# Calculated distance to the site's neighbours and maximum gap near the Fermi level of point defects in crystals that contain oxygen

The distance to the site's neighbours and maximum gap near the Fermi level of 12 point defects in crystals that contain oxygen were calculated with PBEsol in Quantum ESPRESSO, and the results are collected in the following table.

```
crystal     crystal structure                            defect  mean distance to neighbours (Å)  max. gap near the Fermi level (eV)
MgCd3O4                 P-43m                           16.7% Y                           2.1487                                 0.5
ZnO                  wurtzite         N-doped, cell of 36 atoms                           1.9263                                 0.6
MgCuO2                 P2_1/m        In-doped, cell of 32 atoms                           2.1228                                 0.6
Sr2ZrTiO6                I4/m         N-doped, cell of 30 atoms                           2.0545                                 2.0
Si3SnO8                  Pmmm        Sb-doped, cell of 36 atoms                           2.0312                                 2.0
LaSc3B4O12                R32                            25% Ge                           1.7650                                 2.3
NaNbO3                    R3c                            25% Zn                           2.3942                                 2.5
Ba2TaBiO6                 R-3         K-doped, cell of 30 atoms                           2.9873                                 2.6
SnO                         –  F-doped, sheet, cell of 36 atoms                           2.3882                                 2.6
HfCdAs2O8               I-4m2        Ge-doped, cell of 36 atoms                           1.7620                                 2.7
SrLaAlO4                 I4mm        Br-doped, cell of 35 atoms                           2.5408                                 2.9
ScAsO4               I4_1/amd                          16.7% Si                           1.6375                                 3.5
```

The maximum gap near the Fermi level ranges from 0.5 eV for MgCd3O4 with 16.7% Y up to 3.5 eV for ScAsO4 with 16.7% Si. No clear connection between the maximum gap near the Fermi level and the distance to the site's neighbours can be read from these values.